Crystals that contain titanium: mean nearest-neighbour distance, density and formation energy

Below are mean nearest-neighbour distance, density and formation energy of 20 crystals that contain titanium. All values come from PBEsol calculations in Quantum ESPRESSO.

| crystal | mean nearest-neighbour distance (Å) | density (g/cm³) | formation energy (eV/atom) |
|---|---|---|---|
| CaTiAl2O6 (R32) | 1.887 | 4.10 | -2.9716 |
| Li4ZrTiO6 (C2) | 2.005 | 3.94 | -2.7683 |
| Ti2NClF2 (Pmmm) | 2.066 | 3.84 | -2.3721 |
| Ti6CN5 (C2/m) | 2.093 | 5.44 | -1.8088 |
| TiZnNi3SiO8 (R3m) | 1.827 | 5.39 | -1.7212 |
| Ti2NbN3 (Cmmm) | 2.107 | 6.56 | -1.7101 |
| Ba2TiNbSe6 (P-3m1) | 2.750 | 5.90 | -1.4381 |
| TiMoN (Imma) | 2.022 | 7.41 | -0.9807 |
| TiMnS4 (P2_1/c) | 2.298 | 4.11 | -0.7633 |
| TiCo2NiSi2 (Pmc2_1) | 2.286 | 6.59 | -0.6397 |
| Ti4FeCuIr2 (R-3m) | 2.596 | 10.33 | -0.5873 |
| TiCo6Si3Ge3 (P3m1) | 2.373 | 7.54 | -0.4814 |
| TiAl2Mo3C2 (P3m1) | 2.258 | 6.57 | -0.4031 |
| TiC (P6_3/mmc) | 2.068 | 4.21 | -0.3316 |
| Ti3Al2Cu (P2/m) | 2.714 | 4.81 | -0.3060 |
| Ti3Ru4 (I4/mmm) | 2.562 | 9.16 | -0.2404 |
| TiAl2Co (R3m) | 2.530 | 4.61 | -0.1193 |
| TiSi (P6_3/mmc) | 2.451 | 3.15 | -0.0625 |
| TiCo (WC type) | 2.489 | 6.84 | -0.0105 |
| Zr2Ti3Nb (P-6m2) | 2.773 | 6.28 | 0.1100 |

The formation energy ranges from -2.9716 eV/atom for CaTiAl2O6 to 0.1100 eV/atom for Zr2Ti3Nb. In most cases, the mean nearest-neighbour distance increases as the formation energy does. The trend does not hold for TiC and Ba2TiNbSe6. With -0.3316 eV/atom against -1.4381 eV/atom, the formation energy of TiC is higher, while its mean nearest-neighbour distance, 2.068 Å against 2.750 Å, is smaller. The tendency also fails for TiSi and Ti4FeCuIr2. With formation energy values of -0.0625 eV/atom and -0.5873 eV/atom, TiSi has the higher formation energy, yet its mean nearest-neighbour distance, 2.451 Å, is smaller than that of Ti4FeCuIr2, 2.596 Å. Calculations of this kind do not show whether all of these crystals can be made, and some exist only on paper.